Using PBE in CP2K, the density, density of states near the Fermi level and volume per atom were calculated for 13 crystals of space group P4/mmm, and these values make up the table below. While the other values come from the calculations, the mean atomic mass is fixed by the formula of each crystal.

| crystal | density (g/cm³) | mean atomic mass (u) | DOS within 0.2 eV of the Fermi level (states/eV per atom) | volume per atom (Å³) |
|---|---|---|---|---|
| NbWSi4 | 7.59 | 64.8 | 0.2 | 14.181 |
| NbZnNi2 | 8.60 | 68.9 | 0.6 | 13.301 |
| Sr2NbSbO6 | 5.37 | 48.6 | 0.1 | 15.028 |
| FeSn2 | 7.51 | 97.8 | 0.4 | 21.618 |
| TiNiSi2 | 5.24 | 40.7 | 0.5 | 12.892 |
| GaCu | 7.79 | 66.6 | 0.3 | 14.207 |
| GaAuBi2 | 11.19 | 171.2 | 0.5 | 25.400 |
| CuRu | 10.32 | 82.3 | 1.5 | 13.244 |
| ScAlGa2O6 | 4.31 | 30.7 | 0.7 | 11.851 |
| Re6GeSnC2 | 15.87 | 133.3 | 1.0 | 13.940 |
| TiTa | 10.61 | 114.4 | 1.6 | 17.904 |
| IrWO6 | 7.25 | 59.0 | 0.4 | 13.512 |
| ZrTaGe2 | 8.98 | 104.4 | 0.5 | 19.305 |

- At 25.400 Å³, the volume per atom of GaAuBi2 is the largest in the table, whereas ScAlGa2O6 has the smallest volume per atom, with 11.851 Å³.
- The volume per atom and the mean atomic mass appear to be linked, since a larger volume per atom generally comes with a higher mean atomic mass in this set.
- Not all crystals fit this pattern, as the case of Sr2NbSbO6 and CuRu shows: the volume per atom of Sr2NbSbO6 is larger (15.028 Å³ against 13.244 Å³), while its mean atomic mass is lower (48.6 u against 82.3 u).